# Computed density of states near the Fermi level and work function for a set of sheets that contain rhenium

Calculations with r2SCAN in GPAW give the density of states near the Fermi level and work function of the 6 sheets that contain rhenium listed below. All calculations start from structures that had been relaxed with PBEsol.

| crystal | DOS within 0.2 eV of the Fermi level (states/eV per atom) | work function (eV) |
|---|---|---|
| ReWTe4 | 0.3 | 4.4 |
| Re3Se2S4 | 0.3 | 4.3 |
| ReMoTe4 | 0.3 | 4.5 |
| ZrRe2O8 | 0.4 | 5.3 |
| ReMoS4 | 0.5 | 4.6 |
| ReSnS4 | 0.6 | 5.7 |

There is a tendency for the work function to be larger in crystals whose density of states near the Fermi level is higher. Compare ReMoS4 with ZrRe2O8: a higher density of states near the Fermi level for ReMoS4 (0.5 states/eV per atom against 0.4 states/eV per atom) comes with a smaller work function (4.6 eV against 5.3 eV).